The table gives effective hole mass, band gap and mean nearest-neighbour distance for 8 crystals that contain oxygen, calculated with PBE in the unnamed code.

| crystal | structure | hole mass (mₑ) | band gap (eV) | mean nearest-neighbour distance (Å) |
|---|---|---|---|---|
| Al4Bi2O9 | Pbam | 2.2 | 2.842 | 1.8711 |
| Hf2Sn3O10 | Cmmm | 1.8 | 2.200 | 2.0935 |
| V2Tl4O7 | P-3m1 | 0.7 | 2.580 | 2.0193 |
| Si2GeSnO8 | Cmmm | 1.4 | 2.198 | 1.8403 |
| CsNbWO6 | Imma | 1.6 | 2.741 | 2.0797 |
| HfCd2O4 | Pbam | 1.1 | 1.372 | 2.1466 |
| Sr3Sn2O7 | I4/mmm | 1.3 | 1.906 | 2.1873 |
| Y2TaSbO8 | Cm | 2.3 | 3.261 | 2.0213 |

Effective hole mass and band gap tend to rise together in this table. Si2GeSnO8 and V2Tl4O7 go against this tendency. The effective hole mass of Si2GeSnO8 is 1.4 mₑ and that of V2Tl4O7 is 0.7 mₑ, but the band gap of Si2GeSnO8, 2.198 eV, is smaller than that of V2Tl4O7, 2.580 eV. Y2TaSbO8 has the largest effective hole mass in the table, 2.3 mₑ. The smallest belongs to V2Tl4O7, with 0.7 mₑ.